Calculated values, r2SCAN in the unnamed plane-wave code: net spin moments per atom for 8 crystals of space group P6_3/mmc, one row per crystal. Geometries: relaxed earlier with PBEsol, then kept fixed for these calculations. The mean atomic mass is not a result of the calculations. It follows from the formula.

| crystal | net moment per atom (μB) | mean atomic mass (u) |
|---|---|---|
| Nb4MnS8 | 0.3 | 52.5 |
| CeCuSn | 0.3 | 107.5 |
| TaCo2 | 0.9 | 99.6 |
| MgCo2 | 1.0 | 47.4 |
| Fe2Si | 1.4 | 46.6 |
| EuIn2As2 | 1.4 | 106.3 |
| Fe3Sn | 1.9 | 71.6 |
| GdZnTl | 2.5 | 142.3 |

There is no clear trend linking the net spin moment per atom to the mean atomic mass across these rows.